For 16 crystals that contain silicon, the table gives the transverse speed of sound, Poisson's ratio and maximum zone-centre phonon frequency without LO shift as obtained from PET-MAD-S 1.6+D3(BJ) calculations carried out with UPET 0.3.1.

| crystal | transverse speed of sound (km/s) | Poisson's ratio | max. phonon at Γ, no LO shift (cm⁻¹) |
|---|---|---|---|
| Si3Ge3N8 (C2) | 5.273 | 0.27 | 939 |
| Ru2SiGe (P2_1) | 2.791 | 0.30 | 403 |
| CaCu2SiSeS3 (Cm) | 2.092 | 0.38 | 517 |
| TiSi4C5 (R3m) | 6.343 | 0.22 | 903 |
| BeCu2SiSeS3 (Cm) | 3.151 | 0.30 | 572 |
| ZrSiC2 (R3m) | 3.657 | 0.33 | 787 |
| Si4GeSnN8 (Pm) | 4.606 | 0.29 | 1080 |
| HfSi4GeN8 (F-43m) | 4.850 | 0.27 | 1059 |
| ZrTiPt2Si2 (Pmn2_1) | 2.908 | 0.29 | 418 |
| Cu2HgSiS4 (I-42m) | 2.284 | 0.34 | 497 |
| Zn3Si2GeN6 (P31m) | 4.353 | 0.27 | 1004 |
| SiGe5N8 (R-3m) | 5.423 | 0.20 | 886 |
| Zr3Si3N8 (R-3m) | 3.984 | 0.34 | 911 |
| Hf3Si3N8 (R3) | 3.352 | 0.27 | 916 |
| Zr3Si3N8 (P-6) | 3.012 | 0.35 | 995 |
| ZnCu2SiSeS3 (Cm) | 2.675 | 0.33 | 477 |

The highest maximum zone-centre phonon frequency without LO shift in the table belongs to Si4GeSnN8 (1080 cm⁻¹), the lowest to Ru2SiGe (403 cm⁻¹). As a rule, though not always, a crystal with a higher transverse speed of sound also has a higher maximum zone-centre phonon frequency without LO shift. An exception is found in TiSi4C5 and Zn3Si2GeN6, where the crystal with the higher transverse speed of sound, TiSi4C5 (6.343 km/s against 4.353 km/s), has the lower maximum zone-centre phonon frequency without LO shift, 903 cm⁻¹ against 1004 cm⁻¹. Another case of this kind is SiGe5N8 compared with Zr3Si3N8 (P-6). Although the transverse speed of sound of SiGe5N8 (5.423 km/s) is higher than that of Zr3Si3N8 (P-6) (3.012 km/s), the maximum zone-centre phonon frequency without LO shift of SiGe5N8 (886 cm⁻¹) is lower than that of Zr3Si3N8 (P-6) (995 cm⁻¹). Among the entries, 8 crystals contain nitrogen. Their maximum zone-centre phonon frequency without LO shift averages 974 cm⁻¹, while the others average 572 cm⁻¹.